## Table of mean nearest-neighbour distance and ionisation energy for films that contain lead

I ran PBEsol calculations in GPAW for 12 films that contain lead and collected their mean nearest-neighbour distance and ionisation energy in the table below.

```
crystal	crystal structure	film	mean nearest-neighbour distance (Å)	ionisation energy (eV)
PbClF(100)	P4/nmm	6.1 Å	2.5726	6.23
Ge2PbSe3(001)	–	9 Å, Ge at the surface	2.7979	5.30
CdSnPbTe3(11-20)	P3m1	4.4 Å	2.8817	4.91
Pb2TeS(11-20)	P3m1	4.3 Å	2.7826	4.79
GePbSeS(100)	Pmn2_1	4.0 Å	2.6399	4.76
Sn2PbSe3(11-20)	P-3m1	4.2 Å	2.7475	4.72
SiPbC2(11-20)	P3m1	5.1 Å	1.9099	4.53
PbSe(001)	rock salt	12.2 Å	2.8594	4.43
SnPbSeS(11-20)	R3m	10.5 Å	2.6793	4.33
PbS(001)	rock salt	14.8 Å	2.8184	4.27
GePb3C2(11-20)	P3m1	7.8 Å	2.2950	4.26
Sn2Pb3S5(010)	C2/m	8.8 Å	2.8051	4.10
```

There is no consistent pattern linking ionisation energy to mean nearest-neighbour distance among these entries. Of all entries, CdSnPbTe3(11-20) shows the largest mean nearest-neighbour distance (2.8817 Å), while SiPbC2(11-20) shows the smallest mean nearest-neighbour distance (1.9099 Å).